### Computed values of maximum atomic spin moment and formation energy, crystals of space group Immm that contain copper

Here you find 12 crystals of space group Immm that contain copper, each with its maximum atomic spin moment and formation energy. These numbers come from PBE+U calculations run in VASP.

| crystal | max. spin moment of an atom (μB) | formation energy (eV/atom) |
|---|---|---|
| Sr2VCu2O5 | 1.6 | -2.027 |
| Ba2Co2CuO5 | 2.6 | -1.872 |
| LaCr4Cu3O12 | 2.8 | -2.036 |
| Ba2CrCu2O5 | 3.4 | -1.925 |
| Sr2CrCu2O5 | 3.5 | -1.964 |
| Sr2Fe2CuO5 | 3.6 | -2.030 |
| Ba2Fe2CuO5 | 3.7 | -1.973 |
| LaGdCu2Ge4 | 6.9 | -0.547 |
| GdZn6Cu2Ir4 | 6.9 | -0.271 |
| GdAl6Cu6 | 6.9 | -0.348 |
| GdZn2In4Cu6 | 6.9 | -0.161 |
| Gd3Ga8Cu3 | 7.0 | -0.458 |

On the whole, a larger maximum atomic spin moment tends to come with a higher formation energy. This does not hold for Sr2Fe2CuO5 and Ba2Co2CuO5. The maximum atomic spin moment of Sr2Fe2CuO5 is larger (3.6 μB against 2.6 μB), but its formation energy of -2.030 eV/atom is lower than the -1.872 eV/atom of Ba2Co2CuO5. Compare Gd3Ga8Cu3 with GdZn2In4Cu6 as well: with 7.0 μB against 6.9 μB, Gd3Ga8Cu3 has the larger maximum atomic spin moment, but with -0.458 eV/atom against -0.161 eV/atom, its formation energy is lower. If you take only the 7 crystals that contain oxygen, the mean formation energy is -1.975 eV/atom, compared with -0.357 eV/atom for the rest.